The table contains 9 crystals of space group R3m together with their Fermi velocity and density of states near the Fermi level, which were calculated with LDA in Quantum ESPRESSO. Before these calculations, all structures had been relaxed with PBE. The mean atomic mass in the table was not a result of the calculations but followed directly from the formula of each crystal.

| crystal | mean atomic mass (u) | mean Fermi velocity (×10⁵ m/s) | DOS within 0.2 eV of the Fermi level (states/eV per atom) |
|---|---|---|---|
| NiAgAsCl | 69.23 | 3.3 | 0.62 |
| Al2NiCu | 44.05 | 5.2 | 0.47 |
| NbMoCN | 53.72 | 5.2 | 0.39 |
| NbWCN | 75.69 | 6.0 | 0.37 |
| InBSbAs | 80.58 | 8.5 | 0.36 |
| TiNbCN | 41.70 | 6.2 | 0.35 |
| SiPb3 | 162.42 | 5.6 | 0.30 |
| TaNbCN | 74.97 | 7.6 | 0.29 |
| SiGe2Pb | 95.14 | 6.2 | 0.16 |

I found that a higher Fermi velocity usually went together with a lower density of states near the Fermi level. InBSbAs and SiGe2Pb went against this. With 8.5 ×10⁵ m/s, InBSbAs had a higher Fermi velocity than SiGe2Pb, which had 6.2 ×10⁵ m/s. Even so, the density of states near the Fermi level of InBSbAs, 0.36 states/eV per atom, was higher than that of SiGe2Pb, 0.16 states/eV per atom. Of all the crystals in the table, InBSbAs had the highest Fermi velocity (8.5 ×10⁵ m/s), and NiAgAsCl had the lowest Fermi velocity (3.3 ×10⁵ m/s).